The following table gathers calculated density and mean nearest-neighbour distance for 13 crystals with the rutile structure. The calculations were performed in the unnamed plane-wave code at the HSE06 level. The mean atomic mass is not a result of the calculations but follows directly from the chemical formula.

| crystal | density (g/cm³) | mean nearest-neighbour distance (Å) | mean atomic mass (u) |
|---|---|---|---|
| SiO2 | 4.3 | 1.76 | 20.03 |
| TiO2 | 4.3 | 1.94 | 26.62 |
| GeO2 | 6.2 | 1.87 | 34.88 |
| Ti2N | 5.0 | 2.06 | 36.58 |
| TiS2 | 3.2 | 2.35 | 37.33 |
| RuO2 | 7.2 | 1.91 | 44.36 |
| GeS2 | 3.7 | 2.31 | 45.58 |
| RuS2 | 5.4 | 2.29 | 55.06 |
| CoGe2 | 7.0 | 2.27 | 68.06 |
| HfO2 | 9.3 | 2.09 | 70.16 |
| IrO2 | 11.9 | 1.95 | 74.74 |
| IrS2 | 8.2 | 2.32 | 85.45 |
| IrSe2 | 9.5 | 2.45 | 116.72 |

At 11.9 g/cm³, the density of IrO2 is the highest in the table, whereas that of TiS2, at 3.2 g/cm³, is the lowest. On the whole, crystals with a higher mean atomic mass also have a higher density, though the tendency is not without exceptions. The tendency does not hold for GeS2 and GeO2. Although the mean atomic mass of GeS2 is higher (45.58 u as against 34.88 u), its density of 3.7 g/cm³ is lower than the 6.2 g/cm³ of GeO2. The atoms of GeS2 take up more room than those of GeO2, at 20.25 Å³ per atom against 9.27 Å³. That is why GeS2 is the less dense of the two, even though its atoms are heavier on average. Down the group, the density follows no single direction: IrO2 11.9 g/cm³, IrS2 8.2 g/cm³, IrSe2 9.5 g/cm³.